Calculated maximum gap near the Fermi level and change in volume per atom of zinc-doped crystals

Calculations with PBEsol in VASP 6.6.1 provided the maximum gap near the Fermi level and change in volume per atom of the 10 zinc-doped crystals listed here.

| crystal | crystal structure | defect | max. gap near the Fermi level (eV) | change in volume (%) |
|---|---|---|---|---|
| KBe2BO3F2 | R32 | Zn-doped, cell of 36 atoms | 5.17 | 2.536 |
| Y3AlO6 | R3 | Zn-doped, cell of 40 atoms | 4.22 | 1.608 |
| Cs2YAgCl6 | Fm-3m | Zn-doped, cell of 40 atoms | 2.19 | 0.184 |
| LiVPO5 | Pnma | Zn-doped, cell of 32 atoms | 1.82 | 0.494 |
| AlInP2 | R3m | Zn-doped, cell of 28 atoms | 1.32 | -0.488 |
| MgCr2O4 | I4_1/amd | Zn-doped, cell of 28 atoms | 1.31 | -0.130 |
| GaIn3P4 | P-43m | Zn-doped, cell of 32 atoms | 0.81 | -0.248 |
| ScAl3In2N6 | P3m1 | Zn-doped, cell of 36 atoms | 0.78 | -1.762 |
| MgRh2O4 | spinel | Zn-doped, cell of 28 atoms | 0.78 | -0.223 |
| Cd2HgS3 | P3m1 | Zn-doped, cell of 36 atoms | 0.47 | -1.567 |

In this set, Zn-doped Cd2HgS3 has the smallest maximum gap near the Fermi level, 0.47 eV, and Zn-doped KBe2BO3F2 the largest, 5.17 eV. The change in volume per atom and the maximum gap near the Fermi level tend to rise together: a larger change in volume per atom usually comes with a larger maximum gap near the Fermi level. Zn-doped MgRh2O4 and Zn-doped AlInP2 run against this tendency. The change in volume per atom is -0.223 % for Zn-doped MgRh2O4 and -0.488 % for Zn-doped AlInP2, but the maximum gap near the Fermi level of Zn-doped MgRh2O4, 0.78 eV, is smaller than that of Zn-doped AlInP2, 1.32 eV. Averaged over the 5 crystals that contain oxygen, the maximum gap near the Fermi level is 2.66 eV, compared with 1.11 eV for the rest.